For 12 sheets that contain sulfur, the energy above the bulk and minimum direct gap given below were computed with GPAW 26.7.0 at the r2SCAN+D3(BJ) level.

| crystal | form | energy above the bulk (J/m²) | minimum direct gap (eV) |
|---|---|---|---|
| GeSnSe3S | single layer | 0.306 | 0.685 |
| W2TeSe2S | 2 layers | 0.488 | 0.818 |
| Sb4Se3S3 | 2 layers | 0.451 | 1.380 |
| PtSnSe2S2 | 3 layers | 0.353 | 1.383 |
| HfS3 | 3 layers | 0.373 | 1.475 |
| Mo4Se5S3 | 2 layers | 0.446 | 1.534 |
| W2MoSe3S3 | single layer | 0.432 | 1.748 |
| W3MoTeS7 | single layer | 0.429 | 1.765 |
| HfSn2S6 | 2 layers | 0.302 | 1.820 |
| W3MoSeS7 | single layer | 0.442 | 1.837 |
| InSb2S4Cl | single layer | 0.441 | 1.864 |
| Pt4SeS7 | single layer | 0.420 | 2.104 |

The minimum direct gap ranges from 0.685 eV for GeSnSe3S to 2.104 eV for Pt4SeS7. For the crystals listed, the minimum direct gap shows no evident dependence on the energy above the bulk. Although GeSnSe3S and HfSn2S6 have nearly the same energy above the bulk (0.306 J/m² and 0.302 J/m²), their minimum direct gap differs clearly, at 0.685 eV and 1.820 eV.